For 10 crystals of three elements, I calculated the shear modulus, elastic constant C33 and minimum optical phonon frequency with MACE-MPA-0 in MACE 0.3.16. The results are in the table below.

```
crystal             shear modulus (GPa)  C33 (GPa)  min. optical phonon at Γ (cm⁻¹)
Hf3V2N5 (R-3m)                   114.89      384.1                            66.14
Ta5Nb2Ru7 (P4/mmm)                61.63      343.1                            20.15
Fe3Co3Ni4 (P4mm)                  92.76      321.1                            65.62
Sc3AlO6 (R-3)                     86.89      284.2                           151.61
V3Al3N8 (P-6)                     38.21      259.4                            89.69
TaAlCo2 (P4/mmm)                  68.89      258.6                           105.11
TaNb2P3 (P-3m1)                   82.14      233.4                            70.32
Mg3Cd4O7 (R3m)                    24.45      184.9                            25.01
CaHf2Pb2 (P4/nmm)                 14.75      108.9                            27.81
BaMgGa (P4/nmm)                   13.73       31.4                            61.57
```

In the table, Hf3V2N5 has the highest shear modulus and BaMgGa the lowest shear modulus, with values of 114.89 GPa and 13.73 GPa respectively. Crystals with a higher shear modulus tend, on the whole, to have a higher elastic constant C33 as well. For Sc3AlO6 and Ta5Nb2Ru7 the tendency is reversed. The shear modulus is 86.89 GPa for Sc3AlO6 and 61.63 GPa for Ta5Nb2Ru7, while the elastic constant C33 is 284.2 GPa and 343.1 GPa, so that the elastic constant C33 of Sc3AlO6 is lower despite its higher shear modulus.